### Calculated formation energy, density and mean nearest-neighbour distance for crystals that contain tantalum

Below are the formation energy, density and mean nearest-neighbour distance for 14 crystals that contain tantalum, calculated with r2SCAN as implemented in VASP 6.6.1. The mean atomic mass is included for reference and follows from the formula, not from any calculation.

```json
[
  {"crystal": "Ti3TaMn4 (C2/m)", "formation energy (eV/atom)": -0.078, "density (g/cm³)": 8.478, "mean atomic mass (u)": 68.0, "mean nearest-neighbour distance (Å)": 2.57},
  {"crystal": "TaNbGe2 (R-3m)", "formation energy (eV/atom)": -0.027, "density (g/cm³)": 9.630, "mean atomic mass (u)": 104.8, "mean nearest-neighbour distance (Å)": 2.62},
  {"crystal": "TaFePb2O6 (P4/mmm)", "formation energy (eV/atom)": -2.039, "density (g/cm³)": 9.646, "mean atomic mass (u)": 74.7, "mean nearest-neighbour distance (Å)": 2.12},
  {"crystal": "TiTaNbN3 (C2/m)", "formation energy (eV/atom)": -1.405, "density (g/cm³)": 9.745, "mean atomic mass (u)": 60.6, "mean nearest-neighbour distance (Å)": 2.14},
  {"crystal": "TaAlFe2 (Heusler)", "formation energy (eV/atom)": -0.301, "density (g/cm³)": 10.515, "mean atomic mass (u)": 79.9, "mean nearest-neighbour distance (Å)": 2.54},
  {"crystal": "TaNbCN (P-6)", "formation energy (eV/atom)": -0.841, "density (g/cm³)": 10.524, "mean atomic mass (u)": 75.0, "mean nearest-neighbour distance (Å)": 2.11},
  {"crystal": "TaNbN2 (Pm)", "formation energy (eV/atom)": -1.382, "density (g/cm³)": 10.956, "mean atomic mass (u)": 75.5, "mean nearest-neighbour distance (Å)": 2.08},
  {"crystal": "TiTa2C3 (Immm)", "formation energy (eV/atom)": -0.892, "density (g/cm³)": 11.378, "mean atomic mass (u)": 74.3, "mean nearest-neighbour distance (Å)": 2.20},
  {"crystal": "Ta2VN3 (P-6)", "formation energy (eV/atom)": -1.266, "density (g/cm³)": 11.748, "mean atomic mass (u)": 75.8, "mean nearest-neighbour distance (Å)": 2.05},
  {"crystal": "ZrTa5C6 (P-3m1)", "formation energy (eV/atom)": -0.796, "density (g/cm³)": 12.935, "mean atomic mass (u)": 89.0, "mean nearest-neighbour distance (Å)": 2.24},
  {"crystal": "Ta4Nb2CN2 (C2)", "formation energy (eV/atom)": -0.928, "density (g/cm³)": 12.941, "mean atomic mass (u)": 105.5, "mean nearest-neighbour distance (Å)": 2.16},
  {"crystal": "Ta3Nb3GaPt (R3)", "formation energy (eV/atom)": -0.324, "density (g/cm³)": 13.071, "mean atomic mass (u)": 135.8, "mean nearest-neighbour distance (Å)": 2.64},
  {"crystal": "HfTaC2 (C2/m)", "formation energy (eV/atom)": -0.984, "density (g/cm³)": 13.587, "mean atomic mass (u)": 95.9, "mean nearest-neighbour distance (Å)": 2.25},
  {"crystal": "TaW5N6 (Pm)", "formation energy (eV/atom)": -0.361, "density (g/cm³)": 15.840, "mean atomic mass (u)": 98.7, "mean nearest-neighbour distance (Å)": 2.18}
]
```

The mean nearest-neighbour distance is largest for Ta3Nb3GaPt, at 2.64 Å, and smallest for Ta2VN3, at 2.05 Å. As a rough rule in this table, the mean nearest-neighbour distance is larger for crystals whose formation energy is higher, although not every pair follows it. The trend breaks for TaNbCN relative to HfTaC2, where a higher formation energy (−0.841 eV/atom rather than −0.984 eV/atom) comes with a mean nearest-neighbour distance that is smaller, namely 2.11 Å rather than 2.25 Å.